This table lists 7 sheets that contain niobium with their ionisation energy, electron affinity, energy above the bulk and mean nearest-neighbour distance. All values were calculated with PBE+D3(BJ) in GPAW.

| crystal | form | ionisation energy (eV) | electron affinity (eV) | energy above the bulk (J/m²) | mean nearest-neighbour distance (Å) |
|---|---|---|---|---|---|
| Nb3Br8 | 2 layers | 4.502 | 4.3 | 0.333 | 2.6205 |
| Nb4SiTe4 | single layer | 4.776 | 4.7 | 0.504 | 2.6797 |
| NbAlBr2N2 | 2 layers | 5.484 | 4.4 | 0.379 | 2.1889 |
| NbBiSe2S2 | single layer | 5.526 | 5.3 | 0.410 | 2.5228 |
| NbS2Cl2 | 2 layers | 5.538 | 4.0 | 0.291 | 2.3282 |
| NbReWS6 | single layer | 5.740 | 4.3 | 0.536 | 2.4030 |
| Nb2O5 | 2 layers | 9.266 | 6.4 | 0.547 | 1.8284 |

Sorting by ionisation energy brings out a trend: the mean nearest-neighbour distance is mostly smaller where the ionisation energy is higher, even if not in every case. Against this tendency, NbReWS6 has a higher ionisation energy than NbAlBr2N2 (5.740 eV against 5.484 eV) but a larger mean nearest-neighbour distance (2.4030 Å against 2.1889 Å). Of all entries, Nb4SiTe4 has the largest mean nearest-neighbour distance (2.6797 Å) and Nb2O5 the smallest (1.8284 Å).